# Calculated lattice parameter c and band gap of crystals of space group P4mm that contain oxygen

The table below lists the lattice parameter c and band gap of 6 crystals of space group P4mm that contain oxygen, all calculated with MS0 in VASP.

```
crystal  c (Å)  band gap (eV)
BaTaNO2   4.42            1.9
SrTaNO2   4.36            1.9
RbNbO3    5.68            2.0
NaNbO3    4.13            2.2
LiNbO3    4.17            2.4
CaTaNO2   4.64            2.6
```

The lattice parameter c ranges from 4.13 Å for NaNbO3 up to 5.68 Å for RbNbO3. In this table there is no clear relation between the band gap and the lattice parameter c.